### The Poisson's ratio, mean nearest-neighbour distance, Young's modulus and elastic constant C12 of crystals that contain calcium

Using UPET 0.3.1 at the PET-OMat-S level, we have calculated the Poisson's ratio, mean nearest-neighbour distance, Young's modulus and elastic constant C12 of 12 crystals that contain calcium, and the table below sets them side by side.

```
crystal    structure  Poisson's ratio  mean nearest-neighbour distance (Å)  Young's modulus (GPa)  C12 (GPa)
CaAs2O6        P-31m            0.278                                 1.93                    155        111
CaCo2O6        P-31m            0.320                                 1.90                    109         94
CaSi2         P4_332            0.395                                 2.61                     42         63
BaCaMo2O8        I-4            0.332                                 1.93                     62         51
Ba2CaSi6       P-3m1            0.240                                 2.70                     82         42
CaCoNiSn2      I-4m2            0.437                                 2.69                     25         38
Ca2ZnP2       I4/mmm            0.331                                 2.48                     42         32
Ca3SiN         Pm-3m            0.209                                 2.60                     96         27
Ca3Te2Se       P-6m2            0.259                                 3.12                     56         25
Ca4Bi2O       I4/mmm            0.234                                 2.73                     71         24
CaMnZn        P4/nmm            0.269                                 2.77                     47         18
CaLaIn2       I4/mmm            0.272                                 3.29                     56         15
```

On the whole, crystals with a larger mean nearest-neighbour distance tend to have a lower elastic constant C12, although the trend is not without exceptions. Ba2CaSi6 is one case that doesn't fit. Its mean nearest-neighbour distance of 2.70 Å is larger than the 2.60 Å of Ca3SiN. Its elastic constant C12 of 42 GPa is higher than the 27 GPa of Ca3SiN. Of the crystals in the table, CaAs2O6 has the highest elastic constant C12, 111 GPa, and CaLaIn2 the lowest, 15 GPa. The 4 crystals that contain oxygen have a mean elastic constant C12 of 70 GPa, while the remaining ones average 32 GPa. A similar mean nearest-neighbour distance does not guarantee a similar elastic constant C12. For CaCo2O6 and BaCaMo2O8 the mean nearest-neighbour distance is 1.90 Å and 1.93 Å, but the elastic constant C12 is 94 GPa and 51 GPa.